## Density and Fermi velocity for a set of crystals of space group P-3m1

The following table contains calculated values of the density and Fermi velocity for 8 crystals of space group P-3m1. The calculations were carried out in VASP 6.6.1 with PBEsol.

\begin{tabular}{lrr}
\hline
crystal & density (g/cm³) & mean Fermi velocity (×10⁵ m/s) \\
\hline
In2Ni & 8.48 & 6.21 \\
InAu3 & 15.84 & 9.51 \\
VWN2 & 11.82 & 5.02 \\
NiIr & 16.62 & 2.75 \\
AlAuSn2 & 8.43 & 7.35 \\
Cu2Ag & 9.77 & 11.12 \\
CrFeSb2 & 8.22 & 3.08 \\
CrFeBi2 & 10.75 & 2.59 \\
\hline
\end{tabular}

The Fermi velocity and the density do not appear to be related in any clear way here.